Results for sheets that contain selenium: ionisation energy, electron affinity and minimum direct gap

The ionisation energy, electron affinity and minimum direct gap given here for 13 sheets that contain selenium were obtained by calculation, with LDA as the method and GPAW 26.7.0 as the code. The geometries entering the workflow had already been relaxed using PBE+D3(BJ), not the method of the property calculations.

```
crystal                        form  ionisation energy (eV)  electron affinity (eV)  minimum direct gap (eV)
Sb2SeSI2                   2 layers                    5.97                     4.6                     1.35
Y2Te2Se     turned 180°, Te over Te                    5.87                     5.3                     1.27
GeAsSe                 single layer                    5.86                     4.1                     1.79
GeSn2Se6                   2 layers                    5.77                     5.6                     0.17
BiSbSe3     turned 180°, Se over Se                    5.73                     5.3                     0.58
TiPtSnSe6                  3 layers                    5.61                     5.2                     0.46
GaSe        turned 180°, Se over Ga                    5.48                     4.1                     1.41
HfPt2Se6                   2 layers                    5.45                     5.0                     0.75
Sb2TeSe2                   3 layers                    5.31                     5.0                     0.29
P2Se3                      3 layers                    5.18                     3.7                     1.63
WSe2                       2 layers                    5.18                     3.9                     1.63
Sb2Se3                     4 layers                    5.04                     4.3                     0.77
LiHf2CuSe5                 2 layers                    4.82                     4.6                     0.26
```

Looking at the minimum direct gap column, GeAsSe stands at the top with 1.79 eV, whereas GeSn2Se6, at 0.17 eV, has the smallest minimum direct gap of the table. As a broad tendency, the crystals with a larger minimum direct gap are the ones with a smaller electron affinity, though not in every case. The tendency does not hold for Y2Te2Se and LiHf2CuSe5. Here the crystal with the larger minimum direct gap is Y2Te2Se (1.27 eV against 0.26 eV), but the electron affinity of Y2Te2Se (5.3 eV) is larger than that of LiHf2CuSe5 (4.6 eV).